**Volume per atom and bulk modulus for a set of crystals that contain lanthanum**

All volume per atom and bulk modulus values in the following table come from PET-MAD-S 1.6 calculations in UPET. The table covers 12 crystals that contain lanthanum.

```json
[
  {"crystal": "LaN", "structure": "rock salt", "volume per atom (Å³)": 17.92, "bulk modulus (GPa)": 136.1},
  {"crystal": "La2Al3Ga3PdPt3", "structure": "P3m1", "volume per atom (Å³)": 18.48, "bulk modulus (GPa)": 104.8},
  {"crystal": "La3Pt3As4", "structure": "I-43d", "volume per atom (Å³)": 22.15, "bulk modulus (GPa)": 91.9},
  {"crystal": "LaZn2Si2", "structure": "Imm2", "volume per atom (Å³)": 18.42, "bulk modulus (GPa)": 86.8},
  {"crystal": "LaYSi", "structure": "I4/mmm", "volume per atom (Å³)": 27.83, "bulk modulus (GPa)": 68.7},
  {"crystal": "LiLaGa3", "structure": "I-4m2", "volume per atom (Å³)": 19.80, "bulk modulus (GPa)": 63.2},
  {"crystal": "Li4La4Si5Ge", "structure": "Cm", "volume per atom (Å³)": 21.24, "bulk modulus (GPa)": 60.8},
  {"crystal": "La2MgCdAg4", "structure": "P4/mmm", "volume per atom (Å³)": 23.32, "bulk modulus (GPa)": 58.8},
  {"crystal": "LaY2Cd3", "structure": "P-3m1", "volume per atom (Å³)": 27.38, "bulk modulus (GPa)": 57.5},
  {"crystal": "NaLaAl2Ge2", "structure": "Pmm2", "volume per atom (Å³)": 23.71, "bulk modulus (GPa)": 54.1},
  {"crystal": "BaLaAg4", "structure": "F-43m", "volume per atom (Å³)": 24.19, "bulk modulus (GPa)": 49.9},
  {"crystal": "BaLaCd4", "structure": "F-43m", "volume per atom (Å³)": 27.44, "bulk modulus (GPa)": 41.8}
]
```

A larger volume per atom tends to come with a lower bulk modulus here, although the pattern is not strict. Compare LaYSi with NaLaAl2Ge2: with volume per atom values of 27.83 Å³ and 23.71 Å³, the volume per atom of LaYSi is larger. Its bulk modulus, however, is higher, at 68.7 GPa against 54.1 GPa. Another pair that breaks the pattern is La3Pt3As4 and LiLaGa3. Of the two, La3Pt3As4 has the larger volume per atom (22.15 Å³ against 19.80 Å³), but its bulk modulus of 91.9 GPa is higher than the 63.2 GPa found for LiLaGa3. The 3 crystals that contain cadmium have a mean bulk modulus of 52.7 GPa. For the others the mean is 79.6 GPa.

Whether all of these crystals can be made is not something these calculations show. Some of them exist only on paper.